# Crystals of space group I4/mmm: densities of states near the Fermi level

We calculated the densities of states near the Fermi level of 10 crystals of space group I4/mmm with BLYP in SIESTA, and the results are listed below. The crystal structures had been relaxed beforehand with PBE. We did not calculate the mean atomic mass. It is simply worked out from the chemical formula.

```
crystal   DOS within 0.2 eV of the Fermi level (states/eV per atom)  mean atomic mass (u)
SrCr2As2                                                        0.7                    68
YAu2Si2                                                         0.2                   108
CaAu2Si2                                                        0.3                    98
TiAl2Ni                                                         1.0                    40
FeCo2Ni                                                         1.0                    58
CaFe2As2                                                        0.5                    60
LaAu2Si2                                                        0.3                   118
Co2NiAg                                                         1.3                    71
La2Sb                                                           1.4                   133
Ni3Cu                                                           1.2                    60
```

Sorting by mean atomic mass leaves the density of states near the Fermi level scattered without a clear pattern. On average, the density of states near the Fermi level is 0.3 states/eV per atom for the 3 crystals that contain silicon and 1.0 states/eV per atom for the rest. Of all the crystals in the table, La2Sb has the highest density of states near the Fermi level at 1.4 states/eV per atom, while YAu2Si2 has the lowest density of states near the Fermi level at 0.2 states/eV per atom.